## Calculated density and Poisson's ratio for crystals that contain potassium

Below are the density and Poisson's ratio of 6 crystals that contain potassium, all calculated with SevenNet-0+D3(BJ) using SevenNet.

| crystal | density (g/cm³) | Poisson's ratio |
|---|---|---|
| KTaO3 (cubic perovskite) | 6.9 | 0.25 |
| RbK3Ni2O4 (Amm2) | 3.1 | 0.30 |
| K2NiO2 (I4/mmm) | 2.8 | 0.30 |
| KBr (rock salt) | 2.8 | 0.25 |
| K3NaS2O8 (P-3m1) | 2.7 | 0.26 |
| RbKS (P4/nmm) | 2.6 | 0.28 |

The Poisson's ratio does not follow the density in any clear way here.